The following values of change in volume per atom and distance to the site's neighbours were calculated for 18 point defects in crystals that contain carbon with PET-OMAD-S, using UPET.

```
crystal   crystal structure                                          defect  change in volume (%)  mean distance to neighbours (Å)
Zr3HfCN3               Pmmm                      Mo-doped, cell of 32 atoms                  -0.9                             2.29
Zr2NbC2N              P-3m1                      Mo-doped, cell of 24 atoms                  -0.7                             2.25
TaNbC2                 R-3m                      Mo-doped, cell of 28 atoms                  -0.5                             2.23
Si4SnC5                P3m1                       N-doped, cell of 40 atoms                  -0.4                             1.95
Ti3InC                Pm-3m                                        12.5% Mg                   0.1                             2.97
GePb3C2                P3m1                                         12.5% B                   0.2                             2.33
ZrTa5C6               P-3m1                       B-doped, cell of 48 atoms                   0.3                             2.25
ZrTa3C4               Pm-3m                       B-doped, cell of 32 atoms                   0.5                             2.26
ScTaInC               P-6m2                                          25% Pb                   0.6                             3.19
Nb2AlC             P6_3/mmc                      Sn-doped, cell of 32 atoms                   1.1                             3.00
HfNbC2               P4/mmm                       Y-doped, cell of 32 atoms                   1.3                             2.33
Hf2CN                P4/mmm                                           25% B                   1.5                             2.30
NbC               rock salt                       P-doped, cell of 54 atoms                   1.7                             2.43
HfC                  I4/mmm  12.5% P, +1% biaxial strain in the (001) plane                   2.3                             2.43
TaSi5C6                P3m1                                         4.17% P                   2.3                             2.17
ZnCdC2O6                R-3                                        12.5% Ga                   3.1                             1.76
Si4C                  I-4m2                                        6.25% Sb                   3.2                             2.48
ScAlCO                 R-3m                      As-doped, cell of 32 atoms                   4.0                             2.29
```

The change in volume per atom and the distance to the site's neighbours show no clear relation in this table. The mean change in volume per atom is -0.2 % among the 4 crystals that contain zirconium and 1.5 % among the others.